Crystals of space group R-3m: calculated densities of states near the Fermi level

For 12 crystals of space group R-3m we collect here the densities of states near the Fermi level, obtained from calculations with LDA in GPAW. The crystal structures had been relaxed beforehand with PBEsol. Only the mean atomic mass is not a calculated quantity here. It is determined by the chemical formula.

```
crystal    DOS within 0.2 eV of the Fermi level (states/eV per atom)  mean atomic mass (u)
Ni3Pb2                                                          0.71                   118
CeTi                                                            2.61                    94
NiRuSi4                                                         0.34                    45
PdRuSi4                                                         0.35                    53
Rh4SnAs                                                         0.57                   101
SrCd                                                            0.78                   100
Zn3PtSiS2                                                       0.48                    69
V2CoRuSi2                                                       0.98                    53
AlCu                                                            0.30                    45
CoAuC4                                                          0.40                    51
CoNiSi4                                                         0.18                    38
InCu                                                            0.40                    89
```

Of the crystals in the table, CeTi has the highest density of states near the Fermi level, at 2.61 states/eV per atom, and CoNiSi4 the lowest, at 0.18 states/eV per atom. As a rule, crystals with a higher mean atomic mass also tend to have a higher density of states near the Fermi level, though the tendency is not strict. One exception is Ni3Pb2: its mean atomic mass of 118 u is higher than that of CeTi (94 u), but its density of states near the Fermi level, 0.71 states/eV per atom, is lower than the 2.61 states/eV per atom of CeTi.